## Point defects in crystals that contain rhodium: calculated density of states near the Fermi level, change in volume per atom, distance to the site's neighbours and maximum atomic spin moment

I calculated the density of states near the Fermi level, change in volume per atom, distance to the site's neighbours and maximum atomic spin moment of 6 point defects in crystals that contain rhodium with HSE06 in the unnamed code and list the results in the table below.

| crystal | crystal structure | defect | DOS within 0.4 eV of the Fermi level (states/eV per atom) | change in volume (%) | mean distance to neighbours (Å) | max. spin moment of an atom (μB) |
|---|---|---|---|---|---|---|
| Rh2WO6 | P4_2/mnm | Cr-doped, cell of 36 atoms | 0.034 | -1.626 | 1.94 | 2.118 |
| CrRh3 | Cu3Au type | Mo-doped, cell of 32 atoms | 0.738 | -0.026 | 2.67 | 3.332 |
| Ti2Rh | I4/mmm | Mn-doped, cell of 27 atoms | 0.384 | 0.161 | 2.90 | 4.140 |
| Rh3Se8 | R-3 | Ni-doped, cell of 33 atoms | 0.206 | 0.177 | 2.53 | 1.419 |
| CuRh2Si | Heusler | Mn-doped, cell of 32 atoms | 0.232 | 0.779 | 2.54 | 4.177 |
| Rh | fcc | Gd-doped, cell of 27 atoms | 0.907 | 2.938 | 2.73 | 7.031 |

In terms of density of states near the Fermi level, Gd-doped Rh (0.907 states/eV per atom) and Cr-doped Rh2WO6 (0.034 states/eV per atom) mark the two ends of the set. As a rule, though not without exceptions, the crystals with a higher density of states near the Fermi level are also those whose distance to the site's neighbours is larger. Compare Mo-doped CrRh3 and Mn-doped Ti2Rh. The density of states near the Fermi level of Mo-doped CrRh3 is higher (0.738 states/eV per atom against 0.384 states/eV per atom), but its distance to the site's neighbours is smaller (2.67 Å against 2.90 Å), contrary to the tendency.